## Calculated electron affinity, ionisation energy and band gap of films with (100) faces

Using HSE06 in VASP, I worked out the electron affinity, ionisation energy and band gap for 8 films with (100) faces, and these calculated values make up the table below. All structures had first been relaxed with r2SCAN, and these relaxed structures were then used for the calculations.

| crystal | crystal structure | film | electron affinity (eV) | ionisation energy (eV) | band gap (eV) |
|---|---|---|---|---|---|
| BaCdPF(100) | P4/nmm | 13.1 Å | 2.198 | 4.011 | 1.812 |
| In2AgAsSe2(100) | I-4m2 | 10.7 Å | 4.614 | 4.808 | 0.193 |
| In5Sb2As3(100) | I-4m2 | 8.9 Å | 3.769 | 4.993 | 1.224 |
| Ga2InSbAs2(100) | Imm2 | 8.4 Å | 3.565 | 5.109 | 1.544 |
| Ga3In2Sb5(100) | Imm2 | 4.4 Å | 3.660 | 5.263 | 1.602 |
| B3P2N(100) | Imm2 | 7.5 Å | 4.305 | 6.138 | 1.833 |
| PbO2(100) | rutile | 7.5 Å | 7.134 | 8.442 | 1.307 |
| WO3(100) | P4/ncc | 13.1 Å | 7.409 | 9.729 | 2.320 |

WO3(100) comes out with the largest electron affinity in the table, 7.409 eV, whilst BaCdPF(100) has the smallest electron affinity, 2.198 eV. Broadly speaking, the ionisation energy and the electron affinity rise together, though there are some exceptions. One exception concerns Ga3In2Sb5(100) and In2AgAsSe2(100). The ionisation energy is higher for Ga3In2Sb5(100) (5.263 eV) than for In2AgAsSe2(100) (4.808 eV), while the electron affinity of Ga3In2Sb5(100), at 3.660 eV, is smaller than that of In2AgAsSe2(100), at 4.614 eV.